## Table of formation energy, lattice parameter b and volume per atom for crystals of space group Immm that contain tin

For 9 crystals of space group Immm that contain tin, the table gives formation energy, lattice parameter b and volume per atom as calculated with PBE+U in VASP 6.6.1.

```
crystal,formation energy (eV/atom),b (Å),volume per atom (Å³)
Mn6SnO8,-1.72,6.99,15.43
Cr2In6SnO8,-1.44,7.33,17.54
GdY2Zn4Sn4,-0.40,7.20,23.00
Gd3Co6Sn5,-0.32,9.76,18.74
GdTbOs2Sn4,-0.26,9.80,23.68
Eu3Co6Sn5,-0.22,10.48,20.18
SmEu2Ru6Sn5,-0.21,9.92,21.25
Eu2DyFe6Sn5,-0.17,10.20,20.36
Eu2TmFe6Sn5,-0.16,10.13,20.25
```

In most cases, the crystals with the larger lattice parameter b also have the higher formation energy. Eu3Co6Sn5 and Eu2TmFe6Sn5 run against this: Eu3Co6Sn5 has the larger lattice parameter b (10.48 Å against 10.13 Å), yet its formation energy is lower (-0.22 eV/atom against -0.16 eV/atom).